# Calculated work function and density of states near the Fermi level of films with (001) faces

For 9 films with (001) faces, the work function and density of states near the Fermi level were calculated with LDA in Quantum ESPRESSO. The values are given below. The calculations used structures previously relaxed with PBEsol.

```
crystal,crystal structure,film,work function (eV),DOS within 0.2 eV of the Fermi level (states/eV per atom)
CoNiSi(001),Pnma,10.5 Å,4.950,0.931
NbAl2(001),–,"12 Å, Nb at the surface",5.209,0.865
NiS(001),rock salt,18.6 Å,5.409,0.764
NiAuSn(001),–,"12 Å, Sn at the surface",4.734,0.681
TiSiGe(001),C2/c,10.8 Å,4.180,0.643
Al(001),–,"12 Å, Al at the surface",4.404,0.440
SrVPbO4(001),–,"13 Å, Pb at the surface",3.058,0.401
CoNi3Si4(001),–,"11 Å, Co at the surface",4.739,0.359
Hf2NbC3(001),–,"14 Å, Nb at the surface",4.081,0.201
```

As a rule, the density of states near the Fermi level rises with the work function in this table. CoNi3Si4(001) and TiSiGe(001) run against this. CoNi3Si4(001) has the larger work function (4.739 eV against 4.180 eV), but its density of states near the Fermi level, 0.359 states/eV per atom, is lower than the 0.643 states/eV per atom of TiSiGe(001). NiAuSn(001) (work function 4.734 eV, density of states near the Fermi level 0.681 states/eV per atom) and CoNi3Si4(001) (work function 4.739 eV, density of states near the Fermi level 0.359 states/eV per atom) match in the one property but not in the other. Of all entries, the work function is largest for NiS(001), at 5.409 eV, and smallest for SrVPbO4(001), at 3.058 eV. The 4 crystals that contain nickel have a mean work function of 4.958 eV, the others one of 4.186 eV.